Elastic constant C12, elastic constant C44 and band gap of crystals of three elements

This table covers 14 crystals of three elements. Their elastic constant C12, elastic constant C44 and band gap were calculated with PBEsol+D3 using SIESTA. Compared with measurements, band gaps from PBEsol+D3 are usually too small.

```
crystal          structure  C12 (GPa)  C44 (GPa)  band gap (eV)
Rb3BrCl2             P-3m1          8      11.79           4.54
Mg3H4O5              P-3m1         58      28.91           4.27
KPbF3     cubic perovskite         17       2.34           2.68
ZnGa2O4             spinel        160     108.23           2.58
Ag2SiF6              Fm-3m         49      22.72           2.23
SrCaS2              P4/mmm         50      28.56           2.20
Mg2Zn3O5               R3m        117      31.08           1.47
Zn3Te2S              I-4m2         44      31.99           1.32
LiZnP         half-Heusler         41      60.57           1.17
ZnSiN2                 R3m        135      64.07           0.88
AlTlSe2             I4/mcm         22      18.45           0.35
GaTlSe2             I4/mcm         24      19.50           0.28
Cd4TeS3               P3m1         60       9.95           0.00
Ga2TeSe              P-6m2         22      13.16           0.00
```

In most cases, a crystal whose elastic constant C12 is higher also has a higher elastic constant C44. Against the trend, Cd4TeS3 combines a higher elastic constant C12 than LiZnP (60 GPa versus 41 GPa) with a lower elastic constant C44 (9.95 GPa versus 60.57 GPa). Among the 3 crystals that contain oxygen, the elastic constant C12 averages 112 GPa. The remaining crystals average 43 GPa.